Calculated effective electron mass, minimum direct gap and effective hole mass of crystals of space group P-3m1

For 11 crystals of space group P-3m1, we calculated the effective electron mass, minimum direct gap and effective hole mass with PBE, using GPAW. The results are collected in the table below. The crystal structures had been relaxed with PBEsol before these calculations.

| crystal | electron mass (mₑ) | minimum direct gap (eV) | hole mass (mₑ) |
|---|---|---|---|
| LaYO3 | 1.1 | 4.0 | 8.16 |
| Li5AgCl6 | 0.7 | 3.5 | 3.41 |
| CaBe2P2 | 0.4 | 1.5 | 0.26 |
| LuYO3 | 0.8 | 4.3 | 1.20 |
| LuAlO3 | 0.4 | 3.2 | 0.98 |
| YIn2BiO6 | 0.5 | 2.3 | 1.75 |
| Li2AuCl3 | 0.5 | 2.0 | 1.22 |
| LuScO3 | 1.2 | 4.0 | 0.88 |
| Ba3ZrPb2O9 | 0.2 | 1.2 | 1.16 |
| ScGa2InO6 | 0.3 | 2.3 | 2.15 |
| NaAgCl2 | 0.4 | 1.6 | 1.36 |

Looking at the minimum direct gap, the largest value belongs to LuYO3 (4.3 eV) and the smallest to Ba3ZrPb2O9 (1.2 eV). Crystals with a larger effective electron mass mostly show a larger minimum direct gap too, although not every pair need follow this. The trend does not hold for Li2AuCl3 and LuAlO3. Although the effective electron mass of Li2AuCl3 is larger (0.5 mₑ versus 0.4 mₑ), its minimum direct gap (2.0 eV) is smaller than that of LuAlO3 (3.2 eV). A second exception is CaBe2P2, which has a larger effective electron mass than ScGa2InO6 (0.4 mₑ against 0.3 mₑ), yet its minimum direct gap is smaller than that of ScGa2InO6 (1.5 eV against 2.3 eV). Averaged over the 3 crystals that contain lutetium, the minimum direct gap is 3.8 eV. For the remaining crystals it is 2.3 eV.